# Elastic constant C33 and transverse speed of sound computed for a set of crystals of space group R-3m that contain iridium

Using MACE-MPA-0 in MACE 0.3.16, we computed the elastic constant C33 and transverse speed of sound of 7 crystals of space group R-3m that contain iridium. The table summarizes these results.

| crystal | C33 (GPa) | transverse speed of sound (km/s) |
|---|---|---|
| Nb2NiIrSi2 | 210.02 | 2.22 |
| Ni3IrSi8 | 253.74 | 2.68 |
| Hf2Al3Ir | 268.67 | 2.81 |
| CoNi2IrSi8 | 276.91 | 2.83 |
| Co2RhIr | 407.46 | 3.23 |
| Ti2Co3Ir3 | 429.45 | 2.98 |
| IrMo | 553.55 | 2.96 |

- The transverse speed of sound spans from 2.22 km/s for Nb2NiIrSi2 to 3.23 km/s for Co2RhIr.
- We observe a positive trend between the transverse speed of sound and the elastic constant C33. Exceptions may occur.
- Co2RhIr and IrMo run against this trend. Co2RhIr has the higher transverse speed of sound (3.23 km/s against 2.96 km/s). Yet its elastic constant C33 is lower (407.46 GPa against 553.55 GPa).
- The 3 crystals that contain silicon have a mean transverse speed of sound of 2.58 km/s. The remaining crystals average 3.00 km/s.